Listed below are the Young's modulus, formation energy and volume per atom of 15 crystals of space group P6_3/mmc. All values were calculated with PET-OMAD-S in UPET.

<table>
<tr><th>crystal</th><th>Young's modulus (GPa)</th><th>formation energy (eV/atom)</th><th>volume per atom (Å³)</th></tr>
<tr><td>Ti3SiC2</td><td>318.8</td><td>-0.93</td><td>11.7</td></tr>
<tr><td>Hf4AlC3</td><td>270.9</td><td>-0.88</td><td>14.3</td></tr>
<tr><td>BaTaTe3</td><td>38.1</td><td>-0.82</td><td>30.6</td></tr>
<tr><td>Li3Sb</td><td>54.6</td><td>-0.65</td><td>19.2</td></tr>
<tr><td>Li3Bi</td><td>45.5</td><td>-0.55</td><td>20.6</td></tr>
<tr><td>TaC</td><td>224.5</td><td>-0.47</td><td>12.9</td></tr>
<tr><td>Na3Sb</td><td>31.4</td><td>-0.43</td><td>28.9</td></tr>
<tr><td>K3Sb</td><td>16.5</td><td>-0.41</td><td>41.7</td></tr>
<tr><td>Li9Ge4</td><td>59.7</td><td>-0.36</td><td>15.2</td></tr>
<tr><td>KCuP</td><td>47.7</td><td>-0.23</td><td>22.0</td></tr>
<tr><td>RuMoN2</td><td>279.8</td><td>-0.13</td><td>9.7</td></tr>
<tr><td>AlMo3C2</td><td>265.3</td><td>-0.13</td><td>12.1</td></tr>
<tr><td>TiGe</td><td>51.9</td><td>-0.12</td><td>20.9</td></tr>
<tr><td>SrMg2</td><td>32.3</td><td>-0.11</td><td>30.4</td></tr>
<tr><td>TlCN2</td><td>36.1</td><td>0.36</td><td>16.5</td></tr>
</table>

Ti3SiC2 has the highest Young's modulus in the table (318.8 GPa), and K3Sb has the lowest Young's modulus (16.5 GPa). The crystals with a higher Young's modulus mostly have a smaller volume per atom. Compared with TlCN2, KCuP has the higher Young's modulus (47.7 GPa against 36.1 GPa), yet its volume per atom is larger, at 22.0 Å³ against 16.5 Å³. Going down the group in Li3Sb 54.6 GPa, Na3Sb 31.4 GPa, K3Sb 16.5 GPa, with only one element replaced, the Young's modulus decreases throughout. The mean Young's modulus is 223.1 GPa for the 5 crystals that contain carbon and 65.8 GPa for the others.